Volume per atom and density of crystals that contain arsenic

The volume per atom and density listed here for 6 crystals that contain arsenic are calculated values (OFR2, VASP). Mean atomic masses come from the chemical formulas, not from the calculations.

| crystal | volume per atom (Å³) | density (g/cm³) | mean atomic mass (u) |
|---|---|---|---|
| AlAs (NiAs type) | 18.01 | 4.698 | 51 |
| AlAs (rock salt) | 18.09 | 4.677 | 51 |
| Al2SbAs (P4/mmm) | 20.76 | 5.013 | 63 |
| MgSn2As2 (R-3m) | 23.44 | 5.831 | 82 |
| AlGa4In3As8 (Pm) | 24.49 | 5.296 | 78 |
| In2SbAs (P4/mmm) | 25.11 | 7.048 | 107 |

In this table, a higher mean atomic mass usually comes with a larger volume per atom. Not every pair fits. Although the mean atomic mass of MgSn2As2 is higher than that of AlGa4In3As8 (82 u, 78 u), its volume per atom, 23.44 Å³, is smaller than the 24.49 Å³ of AlGa4In3As8. No crystal in the table exceeds In2SbAs in volume per atom (25.11 Å³), and none falls below AlAs (NiAs type) (18.01 Å³).